For 6 films with (110) faces, we calculated the work function and density of states near the Fermi level using optB88-vdW as implemented in CP2K, and the results are collected here. The crystal structures were relaxed beforehand with PBE.

```
crystal       crystal structure    film  work function (eV)  DOS within 0.2 eV of the Fermi level (states/eV per atom)
Ti2CN(110)               P4/mmm   8.6 Å               3.861                                                       0.27
MoSiGe(110)                I4mm   9.3 Å               4.410                                                       0.56
ZrN(110)              rock salt   8.1 Å               3.270                                                       0.55
Hf2CuPt(110)             P4/mmm   7.0 Å               4.287                                                       1.09
W4Mo(110)                  C2/m  12.7 Å               4.641                                                       0.72
Pt3Ir(110)               P4/mmm   5.9 Å               5.888                                                       1.60
```

The density of states near the Fermi level ranges from 0.27 states/eV per atom for Ti2CN(110) to 1.60 states/eV per atom for Pt3Ir(110). The work function and the density of states near the Fermi level broadly rise together: where the work function is larger, the density of states near the Fermi level is mostly higher. The trend does not hold for Ti2CN(110) and ZrN(110). Although Ti2CN(110) has the larger work function (3.861 eV versus 3.270 eV), its density of states near the Fermi level of 0.27 states/eV per atom is lower than the 0.55 states/eV per atom of ZrN(110).